## Table of volume per atom and density for crystals that contain silicon

These are calculated values, not measured ones: volume per atom and density for 11 crystals that contain silicon, computed with PET-OMAD-S using UPET. The mean atomic mass follows from the formula alone and was not computed.

```
crystal     structure  volume per atom (Å³)  mean atomic mass (u)  density (g/cm³)
Al2Ru3Si        P-3m1                  12.8                  64.2              8.4
PdSi        rock salt                  15.4                  67.3              7.2
Si3Pb2C5          R3m                  13.2                  55.9              7.0
Si4GePbN8         R3m                   9.7                  36.0              6.2
SiGe4Sn3         Amm2                  26.7                  84.3              5.3
MgSiGeSnN4         Cm                  12.6                  37.5              4.9
SiGe2Sn            Pm                  24.5                  73.0              4.9
SiGe5           P-3m1                  22.2                  65.2              4.9
NiSi2        fluorite                  13.1                  38.3              4.9
Si3Ge5             Pm                  21.6                  55.9              4.3
Si4GeC           P3m1                  17.0                  32.8              3.2
```

There is a tendency for the mean atomic mass to be higher where the volume per atom is larger. Si4GeC has a larger volume per atom than Al2Ru3Si (17.0 Å³ vs. 12.8 Å³), yet the mean atomic mass of Si4GeC is lower: 32.8 u vs. 64.2 u. Si4GePbN8 sits at the low end with a volume per atom of 9.7 Å³, and SiGe4Sn3 at the high end with 26.7 Å³.